Calculated values of lattice parameter a and lattice parameter b: crystals of space group P-1 that contain nitrogen

Listed here are 6 crystals of space group P-1 that contain nitrogen together with their lattice parameter a and lattice parameter b, as calculated in VASP at the PBEsol level.

```
crystal        a (Å)   b (Å)
Sr2CrN3         5.67  5.9166
LaBN2           6.55  6.8275
La2C2BrN4Cl     5.34  7.5990
Zr7N4O8         6.13  6.1911
Sc6Al4GaInN12   6.18  6.8336
Hf2NbVN4        5.35  6.1979
```

No clear trend links the lattice parameter b to the lattice parameter a among these crystals. The lattice parameter a is largest for LaBN2, at 6.55 Å, and smallest for La2C2BrN4Cl, at 5.34 Å.